The table lists 7 point defects in crystals that contain tellurium with their maximum shift of a host atom and outward shift of the neighbours. Every value comes from my r2SCAN calculations in VASP 6.6.1.

| crystal | crystal structure | defect | max. shift of a host atom (Å) | mean outward shift of neighbours (Å) |
|---|---|---|---|---|
| CdSn2Te3 | P-3m1 | Te-on-Cd antisite, cell of 24 atoms | 0.123 | 0.12 |
| CdPbTeSe | R3m | Pb-on-Te antisite, cell of 28 atoms | 0.125 | 0.03 |
| ThSbTe | P4/nmm | Th vacancy, cell of 23 atoms | 0.097 | 0.01 |
| Mg3Cd3Te5Se | P3m1 | Cd-on-Te antisite (site 1 of 5), cell of 36 atoms | 0.170 | 0.00 |
| MgHgTe2 | R3m | Hg-on-Te antisite (next to 1 Hg and 3 Mg), cell of 28 atoms | 1.854 | -0.05 |
| SnTe | rock salt | Sn-on-Te antisite, cell of 32 atoms | 0.081 | -0.08 |
| CdSnPbTe3 | P3m1 | Sn-on-Te antisite (next to 3 Pb and 3 Sn), cell of 24 atoms | 0.118 | -0.10 |

I looked for a trend between maximum shift of a host atom and outward shift of the neighbours, but the values look scattered. Of all the crystals here, the Te-on-Cd antisite in CdSn2Te3 has the largest outward shift of the neighbours, 0.12 Å, and the Sn-on-Te antisite in CdSnPbTe3 the smallest outward shift of the neighbours, -0.10 Å.